We consider 11 crystals of space group P2_1/c that contain sulfur. Their formation energy and lattice parameter b were calculated at the MACE-MPA-0 level with MACE and are listed in the table.

```
crystal  formation energy (eV/atom)  b (Å)
MnIrS4                       -0.446  5.574
ZrS2                         -1.433  6.420
SnPS3                        -0.361  7.706
FeAsS                        -0.457  5.672
TaRuS4                       -0.497  5.835
HfS2                         -1.451  6.399
WS2                          -0.379  6.033
La2S2O                       -2.750  7.307
RuSbS                        -0.438  6.160
TiMnS4                       -0.659  5.859
TaSN                         -0.891  5.572
```

The formation energy ranges from -2.750 eV/atom for La2S2O to -0.361 eV/atom for SnPS3. Within this table, the formation energy and the lattice parameter b show no clear relation.